**Table of volume per atom and formation energy for crystals that contain carbon**

This page collects volume per atom and formation energy for 14 crystals that contain carbon. All values come from AM05 calculations in VASP.

| crystal | volume per atom (Å³) | formation energy (eV/atom) |
|---|---|---|
| Cd3Pb3B2C2 (P-6m2) | 19.015 | 1.190 |
| SiC (WC type) | 8.874 | 0.942 |
| SnGeSiC (P3m1) | 18.495 | 0.396 |
| NbSiC2 (P6_3mc) | 12.133 | 0.156 |
| MoC (rock salt) | 10.108 | 0.088 |
| Ta4AlGeC2 (P-6m2) | 13.984 | −0.548 |
| NbVBC (P3m1) | 10.234 | −0.560 |
| Ta3AlC2 (P6_3/mmc) | 13.010 | −0.625 |
| Hf2AlC (R-3m) | 16.201 | −0.695 |
| Ti2AsC (R-3m) | 13.083 | −0.858 |
| TiC (rock salt) | 9.883 | −0.881 |
| Ti2GeC (P6_3/mmc) | 12.995 | −0.888 |
| Hf2TaC3 (P-3m1) | 11.688 | −0.918 |
| Hf3TiC4 (Cmmm) | 11.628 | −0.930 |

- Cd3Pb3B2C2 shows the highest formation energy in the table, at 1.190 eV/atom, while Hf3TiC4 has the lowest, at −0.930 eV/atom.
- In this table, formation energy and volume per atom show no clear relation.
- The 3 crystals that contain silicon have a mean formation energy of 0.498 eV/atom, the others one of −0.511 eV/atom.

Keep in mind that the calculations do not tell us which of these crystals can be made. Some of them exist only on paper.